**Calculated minimum direct gap and volume per atom of crystals that contain niobium**

The table lists 12 crystals that contain niobium with their minimum direct gap and volume per atom, calculated with r2SCAN in the unnamed code.

```
crystal         structure  minimum direct gap (eV)  volume per atom (Å³)
MgNb2S4              Pnnm                     1.13                 18.10
Li2NbVO6             P4/m                     1.23                 10.40
BaNb2Al2Pb3O12       I4mm                     1.43                 12.40
TaNbO5               I4mm                     1.76                 18.81
Ba2NbInO6          P4/mmm                     1.81                 14.45
LaNbPb2O6            Pmm2                     2.36                 17.52
Ta2NbPO10              Pm                     2.39                 12.98
Nb2ZnCdO7            Imma                     2.63                 12.33
YNbPb2O6            Fm-3m                     2.72                 14.65
KNaNb2O6              R3m                     2.77                 12.73
YNbO4                P2/c                     4.19                 12.22
NbInO4               C2/m                     4.29                 14.29
```

Of all entries, the volume per atom is largest for TaNbO5, at 18.81 Å³, and smallest for Li2NbVO6, at 10.40 Å³. The volume per atom is of no clear help in judging the minimum direct gap for these crystals.